# Data for crystals that contain palladium: Fermi velocity, formation energy and maximum zone-centre phonon frequency without LO shift

For each of 8 crystals that contain palladium, the table gives the Fermi velocity, formation energy and maximum zone-centre phonon frequency without LO shift as calculated with r2SCAN in the unnamed code.

```
crystal                mean Fermi velocity (×10⁵ m/s)  formation energy (eV/atom)  max. phonon at Γ, no LO shift (cm⁻¹)
CuPdO2 (R-3m)                                   2.979                      -0.535                                 599.8
Ti2Pd (I4/mmm)                                  4.448                      -0.467                                 316.6
PdRuGe (half-Heusler)                           4.895                      -0.156                                 251.5
InCuPd2 (P3m1)                                  6.183                      -0.036                                 227.6
NiCuPdSn (Pmmm)                                 6.243                      -0.193                                 226.3
CuPd2Sn (P4/mmm)                                6.992                      -0.321                                 201.8
PdGe (NiAs type)                                8.838                      -0.325                                 186.8
LaPd3 (Cu3Au type)                              7.879                      -0.831                                 150.2
```

No clear relation between formation energy and maximum zone-centre phonon frequency without LO shift appears in this table. InCuPd2 has the highest formation energy in the table, -0.036 eV/atom. The lowest is that of LaPd3, -0.831 eV/atom.